Density and mean nearest-neighbour distance of crystals of two elements, calculated

The table gives density and mean nearest-neighbour distance of 11 crystals of two elements. These are calculated values, obtained with PW91 in SIESTA 5.4.2. Note on the mass column: it is taken from the formula and was not calculated.

```
crystal,density (g/cm³),mean nearest-neighbour distance (Å),mean atomic mass (u)
CuAu5 (R32),16.969,2.8732,174.73
HfRh3 (Cu3Au type),13.132,2.7927,121.81
CdAg (CsCl type),9.507,2.9237,110.14
TaNb5 (P2/m),9.825,2.8485,107.58
WSe3 (P6/mmm),5.303,2.4800,105.19
SiSn (zinc blende),4.300,2.6406,73.40
Sc5Sn3 (P6_3/mcm),5.092,2.9348,72.61
ZrSi2 (Cmcm),4.806,2.5937,49.13
ZnO (P4_2/mnm),5.252,1.9659,40.69
MgCl2 (rutile),2.302,2.5213,31.74
BeO (wurtzite),2.976,1.6539,12.51
```

Sc5Sn3 has the largest mean nearest-neighbour distance in the table, at 2.9348 Å. BeO has the smallest, at 1.6539 Å. The trend is positive. Crystals whose mean nearest-neighbour distance is larger usually show a higher mean atomic mass. Sc5Sn3 and HfRh3 do not fit. With 2.9348 Å against 2.7927 Å, Sc5Sn3 has the larger mean nearest-neighbour distance. Its mean atomic mass, 72.61 u, is nonetheless lower than that of HfRh3, 121.81 u. Compare also ZrSi2 with WSe3. The mean nearest-neighbour distance is larger for ZrSi2 (2.5937 Å) than for WSe3 (2.4800 Å). The mean atomic mass does not follow. It is lower for ZrSi2 (49.13 u) than for WSe3 (105.19 u). CuAu5 (2.8732 Å) and TaNb5 (2.8485 Å) are close in mean nearest-neighbour distance. Their mean atomic mass values, 174.73 u and 107.58 u, are well apart.